The table lists the band gaps of 9 crystals that contain chlorine, as calculated with LDA in CP2K. Prior to these calculations, all structures were relaxed using PBE. Mean atomic masses are obtained from the formulas alone and were not calculated.

| crystal | band gap (eV) | mean atomic mass (u) |
|---|---|---|
| CsTlICl (P4mm) | 2.57 | 124.91 |
| Cs3ICl2 (P-6m2) | 3.29 | 99.42 |
| La2SbClF2 (P4mm) | 0.00 | 78.84 |
| CsCoCl3 (P6_3/mmc) | 0.00 | 59.64 |
| CsMgCl3 (P6_3/mmc) | 4.58 | 52.71 |
| K3ICl2 (P-6m2) | 2.98 | 52.52 |
| V2Cl (C222) | 0.00 | 45.78 |
| KAs4ClO6 (P6/mmm) | 2.79 | 39.19 |
| K2NaCl3 (I4/mmm) | 4.42 | 34.59 |

For the 3 crystals that contain potassium, the band gap averages 3.40 eV, whereas the remaining crystals average 1.74 eV. The values in the table give no indication of a clear link between the mean atomic mass and the band gap.